Using the unnamed code with PBEsol, we calculated the density of states near the Fermi level and maximum shift of a host atom of 8 nitrogen interstitials. The table summarizes the values.

```
crystal   crystal structure                                                                     defect  DOS within 0.4 eV of the Fermi level (states/eV per atom)  max. shift of a host atom (Å)
Ag5Pb2O6              P-31m                                           N interstitial, cell of 27 atoms                                                       0.17                            1.3
Pd2Te3                  R-3                                           N interstitial, cell of 41 atoms                                                       0.48                            0.3
In4Te3                 R-3m                                           N interstitial, cell of 29 atoms                                                       0.40                            0.8
WMo                    Cmme  N interstitial, −1.6% biaxial strain in the (001) plane, cell of 37 atoms                                                       0.56                            0.4
Y3Au4                   R-3                                           N interstitial, cell of 29 atoms                                                       0.57                            0.3
W2B                  I4/mcm                                           N interstitial, cell of 25 atoms                                                       0.51                            0.3
Zr4CN3                 C2/m                                           N interstitial, cell of 33 atoms                                                       0.25                            0.6
Ir3SnO8                P2/m                                           N interstitial, cell of 25 atoms                                                       0.35                            0.7
```

At the upper end of the density of states near the Fermi level values is the N interstitial in Y3Au4, with 0.57 states/eV per atom. At the lower end is the N interstitial in Ag5Pb2O6, with 0.17 states/eV per atom. In most cases, a higher density of states near the Fermi level goes together with a smaller maximum shift of a host atom. Compare the N interstitial in In4Te3 and the N interstitial in Zr4CN3: the density of states near the Fermi level is higher for the N interstitial in In4Te3 (0.40 states/eV per atom as opposed to 0.25 states/eV per atom), yet the maximum shift of a host atom of the N interstitial in In4Te3 is larger, at 0.8 Å against 0.6 Å.